### Density, volume per atom and band gap for crystals that contain tin

The table lists 6 crystals that contain tin. For each, it gives the density, volume per atom and band gap. The values were calculated with PBE+SOC in VASP.

| crystal | structure | density (g/cm³) | volume per atom (Å³) | band gap (eV) |
|---|---|---|---|---|
| SiGe4Sn3 | P3m1 | 5.000 | 28.01 | 0.0 |
| LaSn3 | Cu3Au type | 7.366 | 27.90 | 0.0 |
| SnSe | rock salt | 5.924 | 27.70 | 0.2 |
| SnC | zinc blende | 6.553 | 16.56 | 0.6 |
| SnO2 | fluorite | 7.403 | 11.27 | 0.0 |
| BaSnO3 | cubic perovskite | 6.881 | 14.67 | 0.3 |

The highest density belonged to SnO2. It came to 7.403 g/cm³. The lowest belonged to SiGe4Sn3, at 5.000 g/cm³. Volume per atom and density tended to move in opposite directions. A larger volume per atom usually came with a lower density. The tendency failed for LaSn3 and SnC. LaSn3 had a larger volume per atom (27.90 Å³ against 16.56 Å³). But its density of 7.366 g/cm³ was higher than the 6.553 g/cm³ of SnC. The atoms of LaSn3 took up more room than those of SnC. Still, LaSn3 was denser. The reason was mass. The mean atomic mass was 123.8 u for LaSn3 and 65.4 u for SnC. Dividing mass by volume per atom put LaSn3 ahead. Compare SiGe4Sn3 with LaSn3. Their volume per atom values were close, 28.01 Å³ and 27.90 Å³. Their density values, 5.000 g/cm³ and 7.366 g/cm³, were clearly apart.